Band gap and mean nearest-neighbour distance in crystals of space group P6_3mc that contain selenium, computed values

Here you find calculated band gap and mean nearest-neighbour distance for 14 crystals of space group P6_3mc that contain selenium. The method is LDA, and the program is VASP 6.6.1.

| crystal | band gap (eV) | mean nearest-neighbour distance (Å) |
|---|---|---|
| MgSe | 2.554 | 2.55 |
| MgZnSe2 | 1.589 | 2.45 |
| WSe2 | 0.943 | 2.51 |
| K2SeO | 0.764 | 2.35 |
| WTeSe | 0.705 | 2.58 |
| MoSeS | 0.641 | 2.43 |
| MoTeSe | 0.557 | 2.58 |
| Li2SeO | 0.000 | 2.10 |
| ReSeS | 0.000 | 2.42 |
| Na2SeO | 0.000 | 2.25 |
| SnTeSe | 0.000 | 2.90 |
| TiSeS | 0.000 | 2.44 |
| SnSeS | 0.000 | 2.69 |
| NbSeO | 0.000 | 2.24 |

The mean nearest-neighbour distance is largest for SnTeSe (2.90 Å) and smallest for Li2SeO (2.10 Å). We find no clear link between mean nearest-neighbour distance and band gap in this data. Compare MgZnSe2 and ReSeS. The mean nearest-neighbour distance is nearly equal (2.45 Å and 2.42 Å). The band gap, however, is 1.589 eV and 0.000 eV.